The following values of layer spacing and work function were computed for 10 sheets that contain sulfur. All calculations were performed with rVV10 in the unnamed plane-wave code.

| crystal | form | layer spacing (Å) | work function (eV) |
|---|---|---|---|
| CoSBr | 2 layers | 7.86 | 5.90 |
| Hf2Te3S | 2 layers | 6.98 | 4.91 |
| TiS5 | 3 layers | 6.42 | 5.37 |
| ReWTeS3 | 2 layers | 6.31 | 4.06 |
| NbS2 | parallel, S over Nb | 6.09 | 5.49 |
| Ta3NbS8 | 3 layers | 5.97 | 5.34 |
| TaS2 | 3 layers | 5.96 | 5.21 |
| TiSeS | 5 layers | 5.95 | 5.59 |
| ZrSnS4 | 5 layers | 5.83 | 6.54 |
| CoC2S2N2 | 2 layers | 5.73 | 4.94 |

If the crystals are sorted by layer spacing, the values of work function show no recognisable trend. At one end of the range lies CoSBr, whose layer spacing of 7.86 Å is the largest in the table. At the other end lies CoC2S2N2, with 5.73 Å.